This table gives effective hole mass, band gap and effective electron mass for 8 crystals that contain sulfur. Calculations done in VASP 6.6.1 at the vdW-DF-cx level.

| crystal | structure | hole mass (mₑ) | band gap (eV) | electron mass (mₑ) |
|---|---|---|---|---|
| Al4TeSe2S | P3m1 | 0.314 | 0.588 | 0.457 |
| Na2Se2S | Cmc2_1 | 0.399 | 0.638 | 0.364 |
| PbS | P6_3/mmc | 0.269 | 1.353 | 0.276 |
| MgS | wurtzite | 0.670 | 3.433 | 0.264 |
| ZnS | wurtzite | 0.430 | 2.154 | 0.174 |
| GaInS2 | P6_3mc | 0.322 | 1.059 | 0.167 |
| CdS | wurtzite | 0.321 | 1.092 | 0.120 |
| Ga4TeSe2S | P3m1 | 0.260 | 0.541 | 0.119 |

Band gap runs from 0.541 eV for Ga4TeSe2S up to 3.433 eV for MgS. Crystals with a larger band gap mostly have a larger effective hole mass too. Not without exceptions.

PbS and Na2Se2S go against this. Band gap: 1.353 eV for PbS, 0.638 eV for Na2Se2S. Effective hole mass: 0.269 mₑ for PbS, 0.399 mₑ for Na2Se2S. So PbS has the larger band gap but the smaller effective hole mass. 3 crystals contain selenium. Their mean band gap is 0.589 eV. The others average 1.818 eV.